Below are 11 films with (110) faces that contain boron with their work function, density of states near the Fermi level and surface energy. All values come from PBEsol calculations run in VASP.

| crystal | crystal structure | film | work function (eV) | DOS within 0.2 eV of the Fermi level (states/eV per atom) | surface energy (J/m²) |
|---|---|---|---|---|---|
| MoB4(110) | Immm | 10.1 Å | 5.1 | 0.242 | 2.273 |
| RuOsB4(110) | Pmm2 | 9.7 Å | 5.5 | 0.310 | 2.352 |
| Th3B2C3(110) | P2/m | 7.8 Å | 2.8 | 0.328 | 1.254 |
| MnCoB4(110) | Pmm2 | 7.1 Å | 5.2 | 0.426 | 2.661 |
| CoNiB2(110) | Amm2 | 6.2 Å | 5.4 | 0.480 | 2.098 |
| CrB4(110) | Immm | 4.9 Å | 5.3 | 0.505 | 2.736 |
| ZnAlIr4B4(110) | C2/m | 5.7 Å | 4.8 | 0.609 | 2.577 |
| Fe3NiB2(110) | Fmm2 | 3.6 Å | 4.5 | 0.735 | 2.823 |
| CoNi3B2(110) | Fmm2 | 3.6 Å | 4.8 | 0.912 | 2.711 |
| FeNiB(110) | Fmmm | 3.6 Å | 4.6 | 0.983 | 2.721 |
| CoNiB(110) | Fmmm | 5.3 Å | 4.9 | 1.045 | 2.969 |

- CoNiB(110) has the highest density of states near the Fermi level, at 1.045 states/eV per atom. MoB4(110) has the lowest, at 0.242 states/eV per atom.
- The surface energy mostly follows the density of states near the Fermi level. A crystal whose density of states near the Fermi level is higher usually also has a higher surface energy.
- An exception appears with Th3B2C3(110), whose density of states near the Fermi level of 0.328 states/eV per atom exceeds that of MoB4(110) (0.242 states/eV per atom). Its surface energy, 1.254 J/m², is nevertheless lower than that of MoB4(110), 2.273 J/m².
- The mean density of states near the Fermi level is 0.831 states/eV per atom for the 5 crystals that contain nickel and 0.403 states/eV per atom for all others.